# Table of change in volume per atom and distance to the site's neighbours for point defects in crystals that contain selenium

The table below lists the change in volume per atom and distance to the site's neighbours of 11 point defects in crystals that contain selenium, calculated with PBE+D3(BJ) in VASP 6.6.1.

<table>
<tr><th>crystal</th><th>crystal structure</th><th>defect</th><th>change in volume (%)</th><th>mean distance to neighbours (Å)</th></tr>
<tr><td>Sb2Te2Se</td><td>Cm</td><td>6.25% I</td><td>1.132</td><td>3.2265</td></tr>
<tr><td>Bi2Se3</td><td>R-3m</td><td>16.7% Cl</td><td>1.865</td><td>3.1606</td></tr>
<tr><td>Hf5Se8S2</td><td>P3m1</td><td>4.17% Sb</td><td>-0.460</td><td>2.8818</td></tr>
<tr><td>Se</td><td>P3_121</td><td>11.1% Cl</td><td>0.979</td><td>2.8192</td></tr>
<tr><td>GaInSe2</td><td>R3m</td><td>12.5% Sb</td><td>1.280</td><td>2.8099</td></tr>
<tr><td>MgAl2Se2S2</td><td>R-3m</td><td>12.5% I, −2.4% biaxial strain in the (0001) plane</td><td>0.898</td><td>2.8067</td></tr>
<tr><td>TaMoSe2S2</td><td>P-6m2</td><td>11.1% Sb</td><td>0.819</td><td>2.6911</td></tr>
<tr><td>SnSeS</td><td>P3m1</td><td>25% P, +0.75% biaxial strain in the (0001) plane</td><td>-6.975</td><td>2.5973</td></tr>
<tr><td>InSe</td><td>R3m</td><td>P-doped, cell of 28 atoms</td><td>-1.109</td><td>2.5263</td></tr>
<tr><td>TiSn2Se4S2</td><td>P3m1</td><td>12.5% Nb</td><td>-0.516</td><td>2.4925</td></tr>
<tr><td>VSeS</td><td>P6_3mc</td><td>P-doped, cell of 24 atoms</td><td>-0.624</td><td>2.3407</td></tr>
</table>

Where a crystal has a larger distance to the site's neighbours than another, its change in volume per atom is in most cases larger as well. An exception is found for Hf5Se8S2 with 4.17% Sb and GaInSe2 with 12.5% Sb: Hf5Se8S2 with 4.17% Sb has the larger distance to the site's neighbours of the two (2.8818 Å against 2.8099 Å), yet its change in volume per atom is smaller (-0.460 % against 1.280 %). The smallest change in volume per atom is obtained for SnSeS with 25% P (-6.975 %) and the largest change in volume per atom for Bi2Se3 with 16.7% Cl (1.865 %).